The minimum direct gap, volume per atom and density of crystals of three elements from calculations

Below, the table shows the minimum direct gap, volume per atom and density of 17 crystals of three elements, as we calculate them with LDA in VASP 6.6.1. Unlike the other columns, the mean atomic mass is not a calculated result but follows from the formula.

| crystal | structure | minimum direct gap (eV) | volume per atom (Å³) | mean atomic mass (u) | density (g/cm³) |
|---|---|---|---|---|---|
| TiSi3O8 | R3m | 4.4 | 18.47 | 21.7 | 1.948 |
| Mg3Zn2O5 | C2/m | 3.1 | 9.18 | 28.4 | 5.131 |
| LiNbO3 | R-3 | 3.9 | 10.60 | 29.6 | 4.631 |
| ZrSiO4 | I4_1/amd | 5.1 | 10.71 | 30.6 | 4.735 |
| AlCuO2 | R-3m | 2.6 | 9.66 | 30.6 | 5.268 |
| Ca2ZnO3 | P-3m1 | 3.6 | 11.67 | 32.3 | 4.589 |
| MgZn2O3 | Cmc2_1 | 1.7 | 11.45 | 33.8 | 4.907 |
| LiAgF2 | I4_1/amd | 1.5 | 11.23 | 38.2 | 5.647 |
| Sc3InN4 | Cmmm | 0.6 | 11.27 | 38.2 | 5.631 |
| TiSnO4 | Cc | 3.9 | 23.59 | 38.4 | 2.705 |
| SrClF | P4/nmm | 5.5 | 18.39 | 47.4 | 4.275 |
| TiCu4S4 | I-42m | 1.7 | 16.22 | 47.8 | 4.894 |
| LuAlO3 | R32 | 4.3 | 10.71 | 50.0 | 7.749 |
| Al3Sb2P | I-4m2 | 0.8 | 25.62 | 59.2 | 3.839 |
| Ba2HN | R-3m | 1.2 | 22.24 | 72.4 | 5.407 |
| Na2Zn3Te4 | P-43m | 1.0 | 28.40 | 83.6 | 4.889 |
| ZnCd5Te6 | P3m1 | 0.6 | 32.11 | 116.1 | 6.003 |

- Of all the crystals here, ZnCd5Te6 shows the largest volume per atom, at 32.11 Å³, while Mg3Zn2O5 shows the smallest volume per atom, at 9.18 Å³.
- Crystals with a larger volume per atom tend to have a higher mean atomic mass as well.
- The trend breaks for TiSi3O8 and LuAlO3. Although the volume per atom of TiSi3O8 is larger (18.47 Å³, compared with 10.71 Å³ for LuAlO3), the mean atomic mass of TiSi3O8 is lower (21.7 u, compared with 50.0 u).
- For the volume per atom, we find a mean of 12.89 Å³ among the 9 crystals that contain oxygen and a mean of 20.68 Å³ among the others.